For this entry we calculated the longitudinal speed of sound, Young's modulus and Debye temperature of 20 crystals that contain tantalum, using PBEsol as implemented in the unnamed plane-wave code.

```json
[
  {"crystal": "Ta2Al3C4", "structure": "P6_3/mmc", "longitudinal speed of sound (km/s)": 7.3, "Young's modulus (GPa)": 378, "elastic Debye temperature (K)": 643.20},
  {"crystal": "HfTaNbC3", "structure": "Imm2", "longitudinal speed of sound (km/s)": 7.1, "Young's modulus (GPa)": 534, "elastic Debye temperature (K)": 630.61},
  {"crystal": "Zr2TaNbN4", "structure": "P-6m2", "longitudinal speed of sound (km/s)": 7.5, "Young's modulus (GPa)": 437, "elastic Debye temperature (K)": 630.26},
  {"crystal": "TaMoC2", "structure": "P-3m1", "longitudinal speed of sound (km/s)": 7.3, "Young's modulus (GPa)": 511, "elastic Debye temperature (K)": 630.21},
  {"crystal": "HfTaMoC3", "structure": "Imm2", "longitudinal speed of sound (km/s)": 6.9, "Young's modulus (GPa)": 507, "elastic Debye temperature (K)": 605.20},
  {"crystal": "Ta2WMoC4", "structure": "Pmm2", "longitudinal speed of sound (km/s)": 6.8, "Young's modulus (GPa)": 498, "elastic Debye temperature (K)": 577.56},
  {"crystal": "ZrTaN2", "structure": "Pmma", "longitudinal speed of sound (km/s)": 6.9, "Young's modulus (GPa)": 431, "elastic Debye temperature (K)": 577.10},
  {"crystal": "TaSi2", "structure": "P6_422", "longitudinal speed of sound (km/s)": 6.6, "Young's modulus (GPa)": 363, "elastic Debye temperature (K)": 551.05},
  {"crystal": "ScTaO4", "structure": "P2_1", "longitudinal speed of sound (km/s)": 6.7, "Young's modulus (GPa)": 257, "elastic Debye temperature (K)": 549.63},
  {"crystal": "Ta2V2CN", "structure": "P3m1", "longitudinal speed of sound (km/s)": 6.2, "Young's modulus (GPa)": 336, "elastic Debye temperature (K)": 493.84},
  {"crystal": "TaNbSi2", "structure": "Immm", "longitudinal speed of sound (km/s)": 5.8, "Young's modulus (GPa)": 225, "elastic Debye temperature (K)": 416.68},
  {"crystal": "TaCo2Ag", "structure": "P4/mmm", "longitudinal speed of sound (km/s)": 5.4, "Young's modulus (GPa)": 282, "elastic Debye temperature (K)": 409.38},
  {"crystal": "TaNbRuC", "structure": "P-6m2", "longitudinal speed of sound (km/s)": 5.8, "Young's modulus (GPa)": 264, "elastic Debye temperature (K)": 404.06},
  {"crystal": "TiTaMo2", "structure": "P4mm", "longitudinal speed of sound (km/s)": 5.3, "Young's modulus (GPa)": 211, "elastic Debye temperature (K)": 357.16},
  {"crystal": "TaNb2W5", "structure": "I4/mmm", "longitudinal speed of sound (km/s)": 5.1, "Young's modulus (GPa)": 296, "elastic Debye temperature (K)": 343.99},
  {"crystal": "Zr2TaWN2", "structure": "P4mm", "longitudinal speed of sound (km/s)": 4.9, "Young's modulus (GPa)": 178, "elastic Debye temperature (K)": 338.21},
  {"crystal": "Ta2NbGe3", "structure": "P-3m1", "longitudinal speed of sound (km/s)": 4.9, "Young's modulus (GPa)": 178, "elastic Debye temperature (K)": 324.07},
  {"crystal": "Ta2Zn3CdN6", "structure": "C2", "longitudinal speed of sound (km/s)": 4.3, "Young's modulus (GPa)": 105, "elastic Debye temperature (K)": 309.33},
  {"crystal": "TaNb2", "structure": "cubic Laves", "longitudinal speed of sound (km/s)": 5.0, "Young's modulus (GPa)": 170, "elastic Debye temperature (K)": 301.35},
  {"crystal": "Hf6Ta", "structure": "I4/mmm", "longitudinal speed of sound (km/s)": 3.4, "Young's modulus (GPa)": 105, "elastic Debye temperature (K)": 200.95}
]
```

The longitudinal speed of sound ranges from 3.4 km/s for Hf6Ta up to 7.5 km/s for Zr2TaNbN4. Crystals with a higher Debye temperature tend to have a higher longitudinal speed of sound as well, though this is a tendency and not a strict rule.

An exception to watch for is Ta2Al3C4. Its Debye temperature of 643.20 K is above the 630.26 K of Zr2TaNbN4, and still its longitudinal speed of sound (7.3 km/s) is lower than that of Zr2TaNbN4 (7.5 km/s). If we take only the 7 crystals that contain carbon, the longitudinal speed of sound averages 6.8 km/s. Over the remaining crystals it averages 5.5 km/s.